A table of maximum atomic spin moment and maximum gap near the Fermi level for point defects in crystals that contain lithium

We start with 8 point defects in crystals that contain lithium. Their maximum atomic spin moment and maximum gap near the Fermi level were calculated with r2SCAN in VASP, and the table shows the results. Keep in mind that a different method, PBE, was used to relax the crystal structures before these calculations were done.

```
crystal    crystal structure                                                               defect  max. spin moment of an atom (μB)  max. gap near the Fermi level (eV)
CaLi3MnN3                R-3                                           Sb-doped, cell of 32 atoms                              2.88                                0.55
LiRuF6                   R-3                                           Ir-doped, cell of 32 atoms                              2.21                                0.97
Li2GeTeO6                 R3                                         Ge vacancy, cell of 39 atoms                              0.54                                1.66
Li8S3O                 Pm-3m                                           As-doped, cell of 48 atoms                              0.32                                2.61
KLi2AgF4                 I-4                                           Hg-doped, cell of 32 atoms                              0.31                                2.73
NaLiNb2O6                 R3                                                               25% Ti                              0.17                                3.25
LiBr                  I4/mmm  Br vacancy, +2% biaxial strain in the (001) plane, cell of 31 atoms                              0.02                                3.75
NaLiCl2O8               Amm2                                           Se-doped, cell of 24 atoms                              0.18                                4.78
```

A larger maximum atomic spin moment and a smaller maximum gap near the Fermi level tend to go together in these crystals, even if not every crystal fits the pattern. Not every pair follows this pattern. Compare Se-doped NaLiCl2O8 and NaLiNb2O6 with 25% Ti: Se-doped NaLiCl2O8 has the larger maximum atomic spin moment, 0.18 μB to 0.17 μB, and still its maximum gap near the Fermi level, 4.78 eV, is larger than the 3.25 eV of NaLiNb2O6 with 25% Ti. The maximum gap near the Fermi level ranges from 0.55 eV for Sb-doped CaLi3MnN3 up to 4.78 eV for Se-doped NaLiCl2O8.